Mean nearest-neighbour distance, minimum direct gap and surface energy for films with (10-10) faces that contain arsenic

We calculated the mean nearest-neighbour distance, minimum direct gap and surface energy of 9 films with (10-10) faces that contain arsenic at the r2SCAN level with the unnamed code. The values are listed in the table below.

| crystal | crystal structure | film | mean nearest-neighbour distance (Å) | minimum direct gap (eV) | surface energy (J/m²) |
|---|---|---|---|---|---|
| AlAs(10-10) | wurtzite | 3.5 Å | 2.385 | 2.949 | 0.612 |
| In6SbAs2P3(10-10) | P31m | 6.5 Å | 2.570 | 1.549 | 0.572 |
| Al3In3SbAs3P2(10-10) | P31m | 6.2 Å | 2.439 | 1.513 | 0.668 |
| AlGaInAs3(10-10) | P6_3mc | 7.1 Å | 2.457 | 1.266 | 0.569 |
| GaAs(10-10) | wurtzite | 14.0 Å | 2.423 | 1.257 | 0.619 |
| InAs(10-10) | wurtzite | 7.4 Å | 2.598 | 1.126 | 0.484 |
| Al3In3Sb2AsP3(10-10) | P31m | 18.9 Å | 2.499 | 1.114 | 0.297 |
| In6SbAs3P2(10-10) | P31m | 19.3 Å | 2.596 | 0.885 | 0.558 |
| Zn6As3BrCl2(10-10) | P31m | 18.5 Å | 2.367 | 0.662 | 0.130 |

On the whole, the minimum direct gap tends to be larger where the surface energy is higher. Al3In3SbAs3P2(10-10) and AlAs(10-10) depart from this trend: Al3In3SbAs3P2(10-10) has the higher surface energy (0.668 J/m² against 0.612 J/m²), yet its minimum direct gap is smaller (1.513 eV against 2.949 eV). AlAs(10-10) and GaAs(10-10) have almost the same surface energy (0.612 J/m² and 0.619 J/m²) but clearly different values of minimum direct gap (2.949 eV and 1.257 eV).